Calculated mean nearest-neighbour distance and density of states near the Fermi level of single layers

This table reports calculated mean nearest-neighbour distance and density of states near the Fermi level for 12 single layers. All values come from PBEsol calculations performed in GPAW 26.7.0.

| crystal | mean nearest-neighbour distance (Å) | DOS within 0.2 eV of the Fermi level (states/eV per atom) |
|---|---|---|
| CdWMoO6 | 1.8896 | 0.385 |
| WBrN | 2.2323 | 0.492 |
| GePbTeC | 2.2557 | 0.220 |
| NbBrN | 2.2650 | 1.313 |
| Ga3Au3Se4S2 | 2.3886 | 0.455 |
| NbCrSe4 | 2.4907 | 0.445 |
| Nb2SnS6 | 2.4919 | 0.220 |
| HfTiTeSe3 | 2.6010 | 0.258 |
| SnCl5 | 2.6084 | 0.752 |
| ScGaGeTe4 | 2.7734 | 0.371 |
| ZrTiSnTe6 | 2.8115 | 0.435 |
| TaNbSb2Te8 | 2.8558 | 0.580 |

For the crystals listed, mean nearest-neighbour distance and density of states near the Fermi level appear to be unrelated, at least in any clear way.